This table covers 7 crystals of space group Pmn2_1. Its columns give the formation energy and density of states near the Fermi level. The numbers come from PBE calculations run in ABINIT.

| crystal | formation energy (eV/atom) | DOS within 0.2 eV of the Fermi level (states/eV per atom) |
|---|---|---|
| ZrTiSi2 | -0.84 | 0.298 |
| ZrPtGe2 | -0.57 | 0.410 |
| TiPtSi2 | -0.57 | 0.437 |
| CoPdB2 | -0.17 | 0.456 |
| TiIrSi2 | -0.58 | 0.532 |
| FeCoB2 | -0.36 | 0.585 |
| InNi2Bi | -0.01 | 0.674 |

A pattern appears when we sort by density of states near the Fermi level. As the density of states near the Fermi level becomes higher, the formation energy mostly becomes higher. Some crystals may break the pattern. The trend has exceptions, and TiIrSi2 and ZrPtGe2 are one example. TiIrSi2 has a higher density of states near the Fermi level than ZrPtGe2 (0.532 states/eV per atom versus 0.410 states/eV per atom). Still, the formation energy of TiIrSi2 is lower (-0.58 eV/atom versus -0.57 eV/atom).